For 8 films with (11-20) faces, the ionisation energy, electron affinity and band gap were computed at the PBEsol level with VASP. The values are given in the table.

```
crystal          crystal structure                    film  ionisation energy (eV)  electron affinity (eV)  band gap (eV)
MgO(11-20)                wurtzite                   8.3 Å                   5.650                   2.584            3.1
Cs2HF(11-20)                  R-3m                   8.6 Å                   3.066                   0.671            2.4
BaHfS3(11-20)                 P3m1                   6.7 Å                   5.423                   3.425            2.0
AlGaPN(11-20)                 P3m1                   6.9 Å                   5.266                   3.761            1.5
ScAlN2(11-20)                 R-3m                   6.1 Å                   3.852                   2.661            1.2
ZnSnTeSe(11-20)                R3m                   8.1 Å                   4.736                   3.741            1.0
AlGa2As3(11-20)                  –  8 Å, As at the surface                   5.139                   4.155            1.0
Ge2Sn(11-20)                 P-3m1         6.3 Å, H-capped                   4.621                   3.647            1.0
```

A larger electron affinity was, as a rule, accompanied by a smaller band gap. Against this tendency, the electron affinity of AlGaPN(11-20) (3.761 eV) exceeded that of Ge2Sn(11-20) (3.647 eV), while the band gap of AlGaPN(11-20), at 1.5 eV, was larger than that of Ge2Sn(11-20), at 1.0 eV. The mean band gap was 1.2 eV among the 3 crystals that contain aluminium and 1.9 eV among the others.